## Effective electron mass, Poisson's ratio and transverse speed of sound for a set of crystals that contain titanium

The table lists the effective electron mass, Poisson's ratio and transverse speed of sound of 16 crystals that contain titanium. All values were calculated with LDA in GPAW 26.7.0.

\begin{tabular}{lrrrr}
\hline
crystal & structure & electron mass (mₑ) & Poisson's ratio & transverse speed of sound (km/s) \\
\hline
BaTiO3 & cubic perovskite & 0.539 & 0.236 & 4.5 \\
BaSrZrTiO6 & F-43m & 0.559 & 0.258 & 4.3 \\
TiNiSi & half-Heusler & 0.843 & 0.258 & 4.4 \\
CaTiO3 & cubic perovskite & 0.505 & 0.261 & 5.4 \\
TiSiO4 & Cmmm & 0.821 & 0.267 & 5.9 \\
TiNiGe & half-Heusler & 0.872 & 0.267 & 3.7 \\
TiCoP & half-Heusler & 0.560 & 0.270 & 4.4 \\
TiCoAs & half-Heusler & 0.985 & 0.277 & 3.7 \\
KScTi2O6 & Fm-3m & 0.523 & 0.277 & 5.1 \\
BaTiO3 & R3m & 0.772 & 0.288 & 3.4 \\
TiCoBi & half-Heusler & 1.991 & 0.313 & 2.5 \\
TiRhSb & half-Heusler & 0.612 & 0.335 & 2.7 \\
TiPdGe & half-Heusler & 1.136 & 0.339 & 2.8 \\
TiRhAs & half-Heusler & 0.575 & 0.351 & 2.8 \\
TiSiO4 & F-43m & 3.281 & 0.402 & 3.7 \\
TiC & zinc blende & 0.541 & 0.415 & 2.9 \\
\hline
\end{tabular}

The Poisson's ratio and the transverse speed of sound tend to move in opposite directions. Where the Poisson's ratio is higher, the transverse speed of sound is mostly lower. The tendency fails for KScTi2O6 and BaSrZrTiO6. Of the two, KScTi2O6 has the higher Poisson's ratio, with 0.277 against 0.258. But the transverse speed of sound of KScTi2O6 is higher: 5.1 km/s against 4.3 km/s. If only the 7 crystals that contain oxygen are counted, the mean transverse speed of sound is 4.6 km/s. The other crystals give a mean of 3.3 km/s.